Using VASP 6.6.1 at the LDA level, we have calculated the minimum direct gap and ionisation energy of 6 films with (100) faces. The results are collected in the table below. Structural relaxation was carried out beforehand at the r2SCAN level.

```
crystal       crystal structure             film  minimum direct gap (eV)  ionisation energy (eV)
TiGeO4(100)             P-42_1m            9.1 Å                    1.937                   8.150
YClO(100)                P4/nmm            9.7 Å                    4.494                   6.206
AlInAs2(100)             Pmn2_1            4.2 Å                    1.631                   5.638
Li2CN2(100)              I4/mmm            5.5 Å                    3.454                   5.096
GeSn(100)                  Pmna  8.6 Å, H-capped                    0.689                   4.579
ZrS2(100)                Pca2_1           12.8 Å                    1.255                   4.540
```

Across the table, the ionisation energy spans from 4.540 eV in ZrS2(100) up to 8.150 eV in TiGeO4(100). On the whole, the data show a positive tendency, with a higher ionisation energy mostly found alongside a larger minimum direct gap. One exception is YClO(100) relative to TiGeO4(100). The minimum direct gap is 4.494 eV for YClO(100) and 1.937 eV for TiGeO4(100), but the ionisation energy of YClO(100), 6.206 eV, is lower than the 8.150 eV of TiGeO4(100).